**Density of states near the Fermi level and mean nearest-neighbour distance of sheets that contain hafnium, calculated values**

Using VASP at the PBE level, I obtained the density of states near the Fermi level and mean nearest-neighbour distance of 15 sheets that contain hafnium, as listed below.

```
crystal,DOS within 0.2 eV of the Fermi level (states/eV per atom),mean nearest-neighbour distance (Å)
Zr2HfSnTe8,0.3,2.9036
ZrHfBi2Br2,0.5,2.8466
HfBiCl,0.6,2.7936
HfPbTe2Se2,0.4,2.7652
HfTeSe,0.2,2.7531
HfTaTe2Se2,0.5,2.6986
HfWTe2Se2,0.6,2.6606
HfTiPTe2,0.4,2.6605
ZrHfMoSe6,0.4,2.6275
ZrHfTiSe6,0.2,2.6165
HfWSe4,0.5,2.5925
HfW2MoSe4S4,0.4,2.4791
HfWSeS3,0.5,2.4789
Hf2VS6,0.5,2.4628
HfTeO2,0.2,2.1328
```

The mean nearest-neighbour distance ranges from 2.1328 Å for HfTeO2 up to 2.9036 Å for Zr2HfSnTe8. In this table I find no clear relation between the mean nearest-neighbour distance and the density of states near the Fermi level. Although ZrHfMoSe6 and ZrHfTiSe6 have nearly equal mean nearest-neighbour distances, 2.6275 Å and 2.6165 Å, their densities of states near the Fermi level of 0.4 states/eV per atom and 0.2 states/eV per atom are clearly different.